Below are surface energy and mean nearest-neighbour distance for 15 films with (100) faces. The values were computed with MACE-MPA-0, using MACE.

| crystal | crystal structure | film | surface energy (J/m²) | mean nearest-neighbour distance (Å) |
|---|---|---|---|---|
| Cu2GeS3(100) | Imm2 | 9.4 Å | 0.35 | 2.2439 |
| BaSn(100) | Cmcm | 8.1 Å | 0.58 | 3.2669 |
| TiSiO4(100) | Cmmm | 15.6 Å | 0.62 | 1.8011 |
| SrZrTiPbO6(100) | I-4 | 5.7 Å | 0.63 | 2.0092 |
| LaAgSO(100) | P4/nmm | 16.4 Å | 0.82 | 2.4611 |
| TiGaSb(100) | Fdd2 | 6.7 Å | 0.99 | 2.6904 |
| CuAu(100) | Pmmn | 5.6 Å | 1.07 | 2.5530 |
| IrO2(100) | rutile | 4.5 Å | 1.62 | 1.9713 |
| YRu2P2(100) | I4/mmm | 4.0 Å | 1.73 | 2.4008 |
| Zr2InNi2(100) | P4/mbm | 3.6 Å | 1.74 | 2.5448 |
| Al2CoNi(100) | P2_1 | 9.1 Å | 1.92 | 2.3992 |
| HfSi(100) | Pnma | 3.4 Å | 2.24 | 2.5163 |
| TiW(100) | P2_1/m | 8.2 Å | 2.46 | 2.6266 |
| WSi2(100) | I4/mmm | 4.8 Å | 2.51 | 2.5383 |
| FeCoB2(100) | I-4m2 | 4.4 Å | 2.78 | 1.9351 |

Of the crystals listed, FeCoB2(100) has the highest surface energy and Cu2GeS3(100) the lowest. No clear connection between mean nearest-neighbour distance and surface energy is apparent here. The mean surface energy is 0.92 J/m² among the 4 crystals that contain oxygen and 1.67 J/m² among the others.